Here are 8 films that contain nickel. For each I give the work function and density of states near the Fermi level as I calculated them at the BEEF-vdW level with VASP. The atomic positions and cells were taken from a prior PBEsol relaxation.

| crystal | crystal structure | film | work function (eV) | DOS within 0.2 eV of the Fermi level (states/eV per atom) |
|---|---|---|---|---|
| NiSi2(311) | – | 15 Å, Si at the surface | 5.1 | 0.211 |
| Fe3Ni2Pt(100) | Pmma | 5.5 Å | 5.0 | 0.996 |
| Al2Ni9Si16(311) | – | 15 Å, Al at the surface | 4.9 | 0.330 |
| Ni3Cu4(100) | C2/m | 8.2 Å | 4.9 | 0.942 |
| Fe2Co5Ni2Si(110) | P4/mmm | 6.9 Å | 4.8 | 1.035 |
| NiGe(110) | Pnma | 5.8 Å | 4.7 | 0.544 |
| CoNi(11-20) | WC type | 7.3 Å | 4.6 | 1.395 |
| InNi3(10-10) | P6_3/mmc | 9.1 Å | 4.6 | 1.025 |

There is a loose tendency for crystals with a higher density of states near the Fermi level to have a smaller work function. Compare Fe3Ni2Pt(100) with NiGe(110). The density of states near the Fermi level of Fe3Ni2Pt(100) is 0.996 states/eV per atom, that of NiGe(110) 0.544 states/eV per atom, but the work function of Fe3Ni2Pt(100), 5.0 eV, is larger than that of NiGe(110), 4.7 eV.